# Calculated transverse speed of sound and elastic constant C33 for crystals that contain aluminium

The 18 crystals that contain aluminium in the table below are compared by their transverse speed of sound and elastic constant C33. Every entry is a calculated value, obtained with PET-OMAD-S as implemented in UPET.

```
crystal             transverse speed of sound (km/s)  C33 (GPa)
AlAgHg2Se4 (I-42m)                               1.5      63.33
AlAg (NiAs type)                                 2.2     203.94
Y3AlN4 (P3m1)                                    2.3      97.76
Al2HgS4 (I-4)                                    2.3      57.53
AlIn3As2P2 (R3m)                                 2.5     114.42
Al4SbAsN2 (P-42m)                                2.7     146.85
TaAl7Rh3W (P312)                                 2.9     287.27
AlIn3N4 (P3m1)                                   3.0     263.14
LaAlSi (I4_1md)                                  3.0     150.48
Al6Cu3Ir (P3m1)                                  3.3     266.93
Al4SbP2N (P-4m2)                                 3.3     105.11
NbAlWC (P6_3mc)                                  3.4     320.15
Al2Os (I4/mmm)                                   3.5     304.73
NbAlRu2 (P4/mmm)                                 3.5     396.87
Al2AsP (P-4m2)                                   3.5     108.23
Al2Ga3BN6 (P3m1)                                 3.9     444.14
AlB2AsP2 (I-4m2)                                 4.6     230.70
AlB12C2 (R-3m)                                   8.2     529.32
```

The spread in transverse speed of sound is bounded by AlAgHg2Se4, at 1.5 km/s, and AlB12C2, at 8.2 km/s. Read row by row, the table suggests that the transverse speed of sound mostly follows the elastic constant C33 upward. One departure from the rule concerns TaAl7Rh3W and Al2AsP. Although TaAl7Rh3W has the higher elastic constant C33 (287.27 GPa, compared with 108.23 GPa), its transverse speed of sound of 2.9 km/s is lower than the 3.5 km/s of Al2AsP. Averaged over the 3 crystals that contain boron, the transverse speed of sound is 5.6 km/s. For the remainder, the average is 2.9 km/s.